Results for point defects in crystals that contain niobium: maximum gap near the Fermi level and change in volume per atom

The table below lists the maximum gap near the Fermi level and change in volume per atom of 11 point defects in crystals that contain niobium, calculated with PBEsol in the unnamed code.

```
crystal     crystal structure                      defect  max. gap near the Fermi level (eV)  change in volume (%)
NbAu3Te4                P-43m  Bi-doped, cell of 32 atoms                                0.85                  -0.1
Nb2O5                    C2/c                        5% V                                2.23                  -0.7
La3NbO7                  Pnma  Eu-doped, cell of 44 atoms                                2.13                  -0.5
LiNbO3                    R3c                      25% Cu                                1.28                   1.1
Li2TaNbO6                  R3   W-doped, cell of 40 atoms                                2.91                  -0.2
Ca2NbBiO6                Amm2  Pb-doped, cell of 40 atoms                                3.01                  -0.5
LiNbO2               P6_3/mmc                      25% Se                                0.97                  19.5
NbInO4                   P2/c  Ga-doped, cell of 24 atoms                                3.21                  -3.1
NbVO5                      Cc                       10% N                                0.69                   1.0
Cs2NbCuSe4               Fddd                      25% Zn                                1.50                   1.0
NbBiO4                   Pnna  Sb-doped, cell of 48 atoms                                2.90                  -0.2
```

Of the crystals in the table, Ga-doped NbInO4 has the largest maximum gap near the Fermi level at 3.21 eV, and NbVO5 with 10% N the smallest at 0.69 eV. There is a general tendency for the change in volume per atom to be smaller in crystals with a larger maximum gap near the Fermi level. One departure from the trend concerns LiNbO3 with 25% Cu and Bi-doped NbAu3Te4. With a maximum gap near the Fermi level of 1.28 eV, LiNbO3 with 25% Cu lies above Bi-doped NbAu3Te4 at 0.85 eV, but its change in volume per atom, 1.1 %, is larger than that of Bi-doped NbAu3Te4, -0.1 %.